### Table of defect formation energy and maximum shift of a host atom for point defects in crystals that contain palladium

The table below lists the defect formation energy and maximum shift of a host atom of 11 point defects in crystals that contain palladium, all calculated with PET-OMat-S in UPET.

| crystal | crystal structure | defect | defect formation energy (eV) | max. shift of a host atom (Å) |
|---|---|---|---|---|
| CuPd | CsCl type | Cu vacancy, cell of 31 atoms | 1.26 | 0.051 |
| V2FePd | P4/mmm | V-on-Fe antisite, cell of 32 atoms | 0.50 | 0.230 |
| Pd4Mo | R-3m | Pd-on-Mo antisite, cell of 35 atoms | -0.43 | 0.063 |
| FePdSi4 | R-3m | Pd-on-Fe antisite, cell of 24 atoms | 0.80 | 0.162 |
| PdSi | Pnma | Pd interstitial, cell of 33 atoms | 2.02 | 0.302 |
| HfPdSi | Pnma | Pd-on-Hf antisite, cell of 24 atoms | 1.47 | 0.065 |
| Pd2TeSe3 | P2_1 | Se vacancy (site 2 of 3), cell of 23 atoms | 1.63 | 0.602 |
| K2PdC2 | P-3m1 | H interstitial, cell of 31 atoms | 0.60 | 0.216 |
| Pd3Sn | Cu3Au type | Sn vacancy, cell of 31 atoms | 3.30 | 0.013 |
| PdPtTe2 | P-3m1 | N interstitial, cell of 37 atoms | 2.69 | 0.654 |
| LaPd3 | Cu3Au type | Pd interstitial, cell of 33 atoms | 0.11 | 0.524 |

Knowing the maximum shift of a host atom of a crystal in this set says little about its defect formation energy. Of all the entries, the Sn vacancy in Pd3Sn reaches the highest defect formation energy (3.30 eV), while the Pd-on-Mo antisite in Pd4Mo has the lowest defect formation energy (-0.43 eV).